For 11 films with (110) faces, the minimum direct gap and ionisation energy were calculated with PBEsol using GPAW 26.7.0, and the results are collected in the table below. Structural relaxation was carried out separately, using LDA, before the properties were calculated.

```
crystal         crystal structure                     film  minimum direct gap (eV)  ionisation energy (eV)
InCuTe2(110)                I-42d                    8.7 Å                      0.9                   4.494
SiS2(110)                   I-42d                    9.5 Å                      2.3                   6.328
In5Bi2Sb3(110)                  –  11 Å, Bi at the surface                      0.5                   4.190
InSb(110)                       –  11 Å, Sb at the surface                      0.7                   4.541
CaF2(110)                fluorite                    9.4 Å                      5.8                   6.626
ZrHfO4(110)                I4_1/a                    7.1 Å                      3.6                   5.707
SrO(110)                rock salt                    7.2 Å                      2.0                   3.202
GaSb(110)             zinc blende                   17.1 Å                      0.7                   4.488
CdTe(110)             zinc blende                    4.5 Å                      2.0                   5.323
ZrSnS4(110)                  Imma                    5.1 Å                      1.0                   5.985
Ta2O5(110)                   Cmmm                   11.0 Å                      2.8                   6.514
```

CaF2(110) tops the table for ionisation energy with 6.626 eV, while SrO(110) comes last with 3.202 eV. Crystals with a higher ionisation energy generally have a larger minimum direct gap as well, although the trend is not without exceptions. The tendency does not hold for InSb(110) and SrO(110). The ionisation energy is 4.541 eV for InSb(110) and 3.202 eV for SrO(110), while the minimum direct gap is 0.7 eV and 2.0 eV respectively, so the minimum direct gap of InSb(110) is smaller. The comparison of SiS2(110) with ZrHfO4(110) also runs counter to the trend. With 6.328 eV, SiS2(110) has the higher ionisation energy (the value for ZrHfO4(110) is 5.707 eV), but its minimum direct gap of 2.3 eV is smaller than the 3.6 eV obtained for ZrHfO4(110). The mean ionisation energy is 4.406 eV among the 3 crystals that contain antimony and 5.522 eV among the rest.